We report the Young's modulus and bulk modulus of 13 crystals of the CsCl type. The values were obtained from PBEsol calculations in Quantum ESPRESSO.

```
crystal  Young's modulus (GPa)  bulk modulus (GPa)
OsSi                       372              312.38
AlOs                       330              252.19
CrMo                       315              278.03
TiRu                       296              234.61
TiFe                       264              210.55
ZnRh                       220              199.80
ScRh                       164              154.73
AlPd                       151              171.95
InPd                        94              138.49
GaPd                        86              161.69
YMg                         54               43.33
CsI                         20               12.82
TlHg                         7               37.75
```

Across the table, the bulk modulus spans from 12.82 GPa for CsI up to 312.38 GPa for OsSi. The Young's modulus mostly increases with the bulk modulus, so a higher bulk modulus usually means a higher Young's modulus.

A departure from this pattern appears for CrMo and AlOs. The bulk modulus is higher for CrMo (278.03 GPa) than for AlOs (252.19 GPa), yet the Young's modulus is lower for CrMo (315 GPa) than for AlOs (330 GPa). Along AlPd 171.95 GPa, GaPd 161.69 GPa, InPd 138.49 GPa, where only one element changes down a group, each step lowers the bulk modulus.